Here we look at 11 point defects in crystals that contain titanium. For each of them the table gives the outward shift of the neighbours, defect formation energy and maximum shift of a host atom, calculated with PBEsol in VASP 6.6.1.

```
crystal	crystal structure	defect	mean outward shift of neighbours (Å)	defect formation energy (eV)	max. shift of a host atom (Å)
TiBeTeC	R3m	Te vacancy, cell of 27 atoms	0.127	0.572	0.359
Ti2Mo2C3	R3m	Mo-on-Ti antisite (site 2 of 2), cell of 28 atoms	0.008	0.904	0.028
LiTi2O4	spinel	Li-on-Ti antisite, cell of 28 atoms	0.105	1.067	0.143
Hf2TiC2N	I4mm	C vacancy (next to 5 Hf and 1 Ti), cell of 29 atoms	0.071	1.225	0.151
TiN	NiAs type	N vacancy, cell of 35 atoms	0.056	2.789	0.117
Ti2Pt2SiGe	R3m	Si vacancy, cell of 23 atoms	0.067	4.301	0.075
CdTiO3	Imma	Cd vacancy, cell of 39 atoms	0.119	4.453	0.127
Ti4As3	I-43d	Ti-on-As antisite, cell of 28 atoms	0.089	5.114	0.121
HfTiO4	P2_1	O vacancy (site 4 of 4), cell of 23 atoms	0.022	5.309	0.121
HfTiC2	R-3m	Ti vacancy, cell of 27 atoms	0.096	9.315	0.102
MgTiAl2O6	P-3m1	Mg vacancy, cell of 39 atoms	0.162	9.527	0.164
```

- Among the crystals in the table, the Mg vacancy in MgTiAl2O6 has the largest outward shift of the neighbours (0.162 Å), and the Mo-on-Ti antisite in Ti2Mo2C3 has the smallest outward shift of the neighbours (0.008 Å).
- If we compare the outward shift of the neighbours with the maximum shift of a host atom, we see a general tendency for a larger outward shift of the neighbours to come with a larger maximum shift of a host atom.
- The tendency is not without exceptions. Compare the Ti vacancy in HfTiC2 with the O vacancy in HfTiO4: the outward shift of the neighbours of the Ti vacancy in HfTiC2, 0.096 Å, is larger than the 0.022 Å of the O vacancy in HfTiO4, and yet the maximum shift of a host atom of the Ti vacancy in HfTiC2, 0.102 Å, is smaller than that of the O vacancy in HfTiO4, 0.121 Å.